This table gives formation energies for 14 crystals of space group P4/nmm. The values are not measured. They were calculated with LDA, using VASP 6.6.1. The mean atomic mass in the table is not a result of the calculations. It follows directly from the chemical formula.

```
crystal	mean atomic mass (u)	formation energy (eV/atom)
PdPt	151	-0.01
AgAuSb	142	0.13
BaCdSbF	98	-1.93
TaSiAs	95	-0.59
TaSiP	80	-0.72
TiAg	78	-0.09
KTlTeCl6	65	-1.19
LuNiBC	64	-0.61
PrClO	64	-3.29
BaClF	64	-3.50
LaNiBN	56	-1.15
NaAgO	49	-0.67
SrClF	47	-3.54
CaClF	32	-3.48
```

Among these crystals, the formation energy ranges from -3.54 eV/atom for SrClF to 0.13 eV/atom for AgAuSb. In general, the formation energy is higher where the mean atomic mass is higher, although there are exceptions. Compare BaCdSbF and LuNiBC. BaCdSbF has the higher mean atomic mass, 98 u against 64 u. Its formation energy, however, is lower: -1.93 eV/atom against -0.61 eV/atom. Consider the series CaClF -3.48 eV/atom, SrClF -3.54 eV/atom, BaClF -3.50 eV/atom. One element is replaced by the next one down the same group, but the formation energy does not change in one direction only.